Below are the maximum shift of a host atom, defect formation energy and outward shift of the neighbours for 10 point defects in crystals that contain nickel. All values are my own calculations, done with PET-OMat-S in UPET 0.3.1.

| crystal | crystal structure | defect | max. shift of a host atom (Å) | defect formation energy (eV) | mean outward shift of neighbours (Å) |
|---|---|---|---|---|---|
| NiAsSe | P2_13 | Se-on-Ni antisite, cell of 24 atoms | 0.2 | 2.1 | 0.216 |
| CoNi3Si8 | Pmmm | Co-on-Si antisite (next to 4 Ni), cell of 24 atoms | 0.3 | 0.3 | 0.193 |
| Ni3Pd | Cu3Au type | Pd-on-Ni antisite, cell of 32 atoms | 0.1 | 0.1 | 0.043 |
| Co2NiPt | Pmmm | Ni-on-Co antisite, cell of 32 atoms | 0.0 | 0.0 | 0.008 |
| TiCoNi2Si2 | Pmc2_1 | Co vacancy, cell of 23 atoms | 0.1 | 1.4 | 0.001 |
| Ti5Ni4P4 | I4/m | Ti vacancy (11-fold site), cell of 25 atoms | 0.0 | 3.2 | -0.011 |
| Co3NiSi8 | Pm-3m | Si vacancy, cell of 23 atoms | 0.1 | 2.1 | -0.013 |
| ZrZnNi4 | F-43m | Ni vacancy, cell of 23 atoms | 0.1 | 1.6 | -0.063 |
| Al2Ni | CdI2 type | Ni vacancy, cell of 26 atoms | 0.1 | 1.6 | -0.094 |
| Al3Ni | Cmmm | Al vacancy (next to 8 Al and 4 Ni), cell of 47 atoms | 1.5 | 0.3 | -0.154 |

The outward shift of the neighbours and the defect formation energy do not appear to be related in any clear way here. The outward shift of the neighbours ranges from -0.154 Å for the Al vacancy in Al3Ni to 0.216 Å for the Se-on-Ni antisite in NiAsSe.